The following table collects calculated density of states near the Fermi level and maximum atomic spin moment for 11 crystals of four elements. We obtain them with TPSS in VASP. PBE provides the relaxed crystal structures that these calculations start from.

| crystal | structure | DOS within 0.2 eV of the Fermi level (states/eV per atom) | max. spin moment of an atom (μB) |
|---|---|---|---|
| Sr2HfRuO6 | P4/mmm | 0.2 | 1.410 |
| Sc2AlFeO6 | Fm-3m | 0.3 | 0.925 |
| Hf4VCN4 | R3m | 0.5 | 1.183 |
| Ba2CaOsO6 | Fm-3m | 0.5 | 1.318 |
| LaYFe2O6 | P4/mmm | 0.5 | 2.593 |
| V2AgSbO6 | R3 | 0.6 | 1.265 |
| Hf4Cr2CN | P-3m1 | 0.6 | 2.595 |
| AlFeBi2O6 | Fm-3m | 0.7 | 3.058 |
| La2AlFeO6 | Fm-3m | 0.7 | 2.862 |
| Mn2CdFe4Pb | R-3m | 1.1 | 2.755 |
| Mn2CdFe4Sn | R-3m | 1.2 | 2.649 |

- Of all entries, AlFeBi2O6 has the largest maximum atomic spin moment, at 3.058 μB, and Sc2AlFeO6 the smallest maximum atomic spin moment, at 0.925 μB.
- As a rule, the maximum atomic spin moment is larger where the density of states near the Fermi level is higher.
- Compare Hf4VCN4 with Sr2HfRuO6: the density of states near the Fermi level is 0.5 states/eV per atom for Hf4VCN4 and 0.2 states/eV per atom for Sr2HfRuO6, while the maximum atomic spin moment is 1.183 μB and 1.410 μB. So the crystal with the higher density of states near the Fermi level here has the smaller maximum atomic spin moment.
- The comparison of V2AgSbO6 with LaYFe2O6 shows the same kind of departure. With 0.6 states/eV per atom against 0.5 states/eV per atom, V2AgSbO6 has the higher density of states near the Fermi level, but its maximum atomic spin moment of 1.265 μB is smaller than that of LaYFe2O6, which is 2.593 μB.
- Crystals that contain iron, 6 in this table, reach a mean maximum atomic spin moment of 2.474 μB, while the others average 1.554 μB.